## Distance to the site's neighbours and change in volume per atom of point defects in crystals that contain aluminium

The table lists the distance to the site's neighbours and change in volume per atom of 14 point defects in crystals that contain aluminium. All values were calculated with PET-OMat-S in UPET 0.3.1.

```
crystal       crystal structure                      defect  mean distance to neighbours (Å)  change in volume (%)
Al4SnO8                    C2/m                    12.5% Pb                           2.2972                  8.10
Al2GaN3                  Cmc2_1  Pb-doped, cell of 24 atoms                           2.2223                  4.67
AlGa4InP6                    R3  Pb-doped, cell of 24 atoms                           2.6469                  3.33
AlGa2Sb3                     Cm                    16.7% Te                           2.8108                  2.41
Al3Ga3Sb4As2                 Cm  Sn-doped, cell of 24 atoms                           2.8133                  2.41
AlRu                  CsCl type                    6.25% Sc                           2.6919                  1.51
Sc2Al                  P6_3/mmc                    16.7% In                           3.1413                  1.51
Hf4AlN3                P6_3/mmc                     16.7% C                           2.2557                  1.12
Al2Cu              antifluorite                    6.25% Ge                           2.5007                  0.21
AlIn2Sb3                   P3m1  Ga-doped, cell of 24 atoms                           2.7575                  0.08
VMn2Al                  Heusler                    12.5% Ga                           2.5225                  0.02
GaAlAs2                      Cm                    5.56% Si                           2.4050                 -0.25
Al2NiCu                      Cm                    11.1% Fe                           2.6523                 -0.32
Sc2Al2InN5                 R-3m                      25% Mg                           2.2418                 -0.62
```

No clear trend connects the change in volume per atom with the distance to the site's neighbours in this set. For distance to the site's neighbours, Sc2Al with 16.7% In stands at the top with 3.1413 Å. Pb-doped Al2GaN3 stands at the bottom with 2.2223 Å.